# Table of band gap, lattice parameter a and density for crystals of space group P-4

Here we give the band gap, lattice parameter a and density of 15 crystals of space group P-4. The values come from PBEsol calculations in Quantum ESPRESSO. The mean atomic mass is not a calculated result. It follows from the formula.

| crystal | band gap (eV) | mean atomic mass (u) | a (Å) | density (g/cm³) |
|---|---|---|---|---|
| Si6GeCO16 | 5.311 | 21.21 | 6.75 | 2.6 |
| ScGaN2O8 | 3.847 | 22.56 | 4.68 | 3.1 |
| ScGaP2O8 | 5.041 | 25.38 | 5.14 | 2.5 |
| ScGaAs2O8 | 3.937 | 32.71 | 5.29 | 3.0 |
| La2Y2ScAl3O12 | 3.507 | 38.68 | 5.35 | 5.9 |
| V2WMoO10 | 0.000 | 38.69 | 6.58 | 4.8 |
| La2Y2Sc3AlO12 | 3.265 | 40.47 | 5.51 | 5.6 |
| TaNb2VO10 | 2.159 | 41.26 | 6.84 | 5.1 |
| Al2CuAgCl8 | 2.424 | 42.41 | 5.58 | 2.7 |
| Sc2CuAgCl8 | 2.184 | 45.41 | 5.57 | 2.8 |
| AlGa3In4N8 | 0.567 | 50.47 | 4.72 | 6.4 |
| Y2CuAgCl8 | 2.918 | 52.74 | 6.25 | 3.4 |
| In2CuAgCl8 | 1.257 | 57.05 | 5.54 | 3.4 |
| ZnGeAsP | 0.782 | 60.98 | 5.54 | 4.8 |
| ZrSnSe2S2 | 0.969 | 72.00 | 5.72 | 4.1 |

The band gap ranges from 0.000 eV for V2WMoO10 to 5.311 eV for Si6GeCO16. In most cases, a crystal with a larger band gap has a lower mean atomic mass. This is a tendency, not a law. V2WMoO10 and Y2CuAgCl8 are a counterexample. With 2.918 eV against 0.000 eV, Y2CuAgCl8 has the larger band gap. But its mean atomic mass is higher: 52.74 u, against 38.69 u for V2WMoO10. Going down a group changes one element in ScGaN2O8 3.847 eV, ScGaP2O8 5.041 eV, ScGaAs2O8 3.937 eV. The band gap does not simply rise or fall. Split the table in two. The 6 crystals that contain scandium have a mean band gap of 3.630 eV. The remaining ones average 1.821 eV. Expect the PBEsol band gaps to be somewhat smaller than measured values, as is usual. Not every crystal here may be possible to make. Calculations of this kind cannot tell, and some are known only on paper.